**Crystals of space group Fm-3m: mean nearest-neighbour distance, band gap and density**

I ran 13 crystals of space group Fm-3m through GPAW 26.7.0 at the PW91 level. The table gives their mean nearest-neighbour distance, band gap and density.

```
crystal    mean nearest-neighbour distance (Å)  band gap (eV)  density (g/cm³)
Cs2GeCl6                                2.6498           2.15              3.1
Cs2SnCl6                                2.7660           2.66              3.2
Cs2PbCl6                                2.8461           1.44              3.6
Cs2SnBr6                                2.9470           1.44              4.1
Si3Sn                                   2.8798           0.00              4.6
Sr2CaMoO6                               2.1534           2.04              4.7
Li3Pb                                   2.9015           0.00              5.0
Ba2LiAgF6                               2.2031           2.63              5.4
Mg2OsH6                                 1.8398           3.35              5.5
Sr2TiSnO6                               2.1484           3.08              5.6
ScTaGe2O6                               2.1557           1.61              6.0
In3W                                    3.0375           0.00             10.2
W3Mo                                    2.7512           0.00             16.8
```

In3W has the largest mean nearest-neighbour distance, at 3.0375 Å. Mg2OsH6 has the smallest, at 1.8398 Å. Band gap and mean nearest-neighbour distance tend to go opposite ways. Where the band gap is larger, the mean nearest-neighbour distance is usually smaller.

The trend breaks for Cs2SnCl6 and ScTaGe2O6. Their band gaps are 2.66 eV and 1.61 eV, their mean nearest-neighbour distances 2.7660 Å and 2.1557 Å. So Cs2SnCl6 has the larger band gap but a larger mean nearest-neighbour distance. The series Cs2GeCl6 2.6498 Å, Cs2SnCl6 2.7660 Å, Cs2PbCl6 2.8461 Å changes just one element, down a group. The mean nearest-neighbour distance goes up each time.